Computed values of density, mean nearest-neighbour distance, bulk modulus and elastic constant C33 for crystals of space group P-6m2

For 19 crystals of space group P-6m2, the density, mean nearest-neighbour distance, bulk modulus and elastic constant C33 were calculated with EAM using LAMMPS. The results are collected in the following table.

```
crystal,density (g/cm³),mean nearest-neighbour distance (Å),bulk modulus (GPa),C33 (GPa)
Al7Ag,3.6,2.835,88.0,134.32
Au3Pd,17.6,2.829,170.7,241.05
AgAu2Pt,17.5,2.817,149.5,219.00
NiAg9,10.2,2.814,107.9,175.35
PdPt5,19.8,2.736,262.4,347.73
CoAg3,10.1,2.721,120.4,197.09
CoCuAg2,9.6,2.719,129.9,190.99
FePd9,11.6,2.704,186.3,278.08
TiCo2Ag,7.9,2.681,134.4,219.21
FePt9,20.5,2.676,260.1,327.17
CoNi4Pd5,10.3,2.651,156.7,244.72
Co2AgPd,10.0,2.643,161.1,230.94
Fe3Pd,9.0,2.570,126.6,206.69
Co3Ag,9.2,2.520,154.7,257.65
NiCu6Pt,11.3,2.518,143.1,254.73
Co3Pd,9.6,2.517,177.7,281.99
Co6NiPt,11.1,2.501,196.5,360.91
FeNi9,8.8,2.488,151.8,246.39
Co3Cu5,8.0,2.357,131.9,282.09
```

Crystals with a higher elastic constant C33 tend to have a higher bulk modulus as well. Comparing Co3Cu5 with Au3Pd gives a counterexample. The elastic constant C33 is higher for Co3Cu5 (282.09 GPa against 241.05 GPa), while the bulk modulus is lower (131.9 GPa against 170.7 GPa). Of the crystals in the table, Co6NiPt has the highest elastic constant C33 (360.91 GPa) and Al7Ag the lowest (134.32 GPa). Taking the 8 crystals that contain silver as a group gives a mean elastic constant C33 of 203.07 GPa, compared with 279.23 GPa for the rest of the table. The elastic constant C33 increases monotonically in the series FeNi9 246.39 GPa, FePd9 278.08 GPa, FePt9 327.17 GPa, in which one element descends through its group.